### Calculated change in volume per atom and distance to the site's neighbours for point defects in crystals that contain zirconium

Using UPET 0.3.1 with PET-OMat-S+D3(BJ), the change in volume per atom and distance to the site's neighbours were calculated for 10 point defects in crystals that contain zirconium. The table below shows what came out.

\begin{tabular}{lrrrr}
\hline
crystal & crystal structure & defect & change in volume (\%) & mean distance to neighbours (Å) \\
\hline
ZrHf2Se4S2 & P3m1 & 12.5\% Cl & -0.4 & 2.659 \\
ZrSiC2 & P3m1 & 16.7\% Nb & -1.3 & 2.073 \\
Zr2SeS3 & P3m1 & I-doped, cell of 24 atoms & 2.7 & 2.944 \\
ZrHf3Se2S6 & Cm & I-doped, cell of 24 atoms & 1.6 & 2.922 \\
ZrHfTeSeS2 & Pm & Cl-doped, cell of 24 atoms & -0.2 & 2.676 \\
ZrO2 & Ccce & 12.5\% N, −3.6\% biaxial strain in the (110) plane & 1.0 & 2.415 \\
ZrSnSe2S2 & Pm & P-doped, cell of 24 atoms & -1.5 & 2.626 \\
ZrSnSe4 & P-3m1 & 25\% In & 0.2 & 2.772 \\
ZrSnSe3S & Cm & Ta-doped, cell of 36 atoms & -1.1 & 2.561 \\
ZrNCl & R-3m & S-doped, cell of 24 atoms & 0.1 & 2.826 \\
\hline
\end{tabular}

Comparing any two crystals in the table, the one with the larger distance to the site's neighbours will usually have the larger change in volume per atom too. This is a general pattern rather than a rule without exceptions. ZrHf2Se4S2 with 12.5% Cl does not follow this pattern. Its distance to the site's neighbours of 2.659 Å is larger than the 2.415 Å of ZrO2 with 12.5% N, yet its change in volume per atom, −0.4 %, is smaller than that of ZrO2 with 12.5% N (1.0 %). Among these crystals, the change in volume per atom is largest for I-doped Zr2SeS3, where it reaches 2.7 %. It is smallest for P-doped ZrSnSe2S2, at −1.5 %. We can split the table into two groups. The 3 crystals that contain tin have an average change in volume per atom of −0.8 %, and the other crystals average 0.5 %.